Crystals of space group Pmm2 that contain iodine: formation energy, lattice parameter a and maximum zone-centre phonon frequency without LO shift

For 6 crystals of space group Pmm2 that contain iodine, the formation energy, lattice parameter a and maximum zone-centre phonon frequency without LO shift were calculated with PET-MAD-S 1.6, using UPET. The results are given in the following table.

| crystal | formation energy (eV/atom) | a (Å) | max. phonon at Γ, no LO shift (cm⁻¹) |
|---|---|---|---|
| KCuAgI3 | -0.8341 | 4.351 | 137.0 |
| KNaAgI3 | -1.2377 | 4.462 | 195.3 |
| CaMgAsI | -1.1169 | 4.504 | 335.0 |
| CaCdAsI | -0.9053 | 4.611 | 247.4 |
| Cs2Pb2I3F3 | -1.9290 | 4.905 | 375.2 |
| Cs2Pb2I3Br3 | -1.4527 | 6.151 | 147.6 |

The largest lattice parameter a in the table is that of Cs2Pb2I3Br3, at 6.151 Å, and the smallest is that of KCuAgI3, at 4.351 Å. A larger lattice parameter a mostly goes together with a lower formation energy in this table. One departure from this concerns CaCdAsI and KNaAgI3. Although the lattice parameter a of CaCdAsI is larger, at 4.611 Å against 4.462 Å, its formation energy is higher, at -0.9053 eV/atom against -1.2377 eV/atom.